### A table of crystals with the wurtzite structure with their band gaps

The values in the table were not taken from experiment but calculated with PBE+D3(BJ) in SIESTA: they gave the band gaps of 6 crystals with the wurtzite structure. We took the crystal structures as previously relaxed with PBEsol. The column for mean atomic mass did not come from the calculations. It was worked out from the formula. Band gaps from PBE+D3(BJ) are usually underestimated compared with measurements.

```
crystal  mean atomic mass (u)  band gap (eV)
CdO                     64.20          0.000
CdSe                    95.69          0.852
ZnTe                    96.49          1.573
AlP                     28.98          1.945
GaN                     41.87          2.033
AlN                     20.49          4.306
```

In this set, the band gap ranged from 0.000 eV for CdO to 4.306 eV for AlN. Crystals with a higher mean atomic mass mostly had a smaller band gap, though the tendency was not strict. Comparing ZnTe with CdO gave a counterexample. The mean atomic mass of ZnTe, 96.49 u, was higher than that of CdO, 64.20 u, whereas its band gap, 1.573 eV, was larger than the 0.000 eV found for CdO.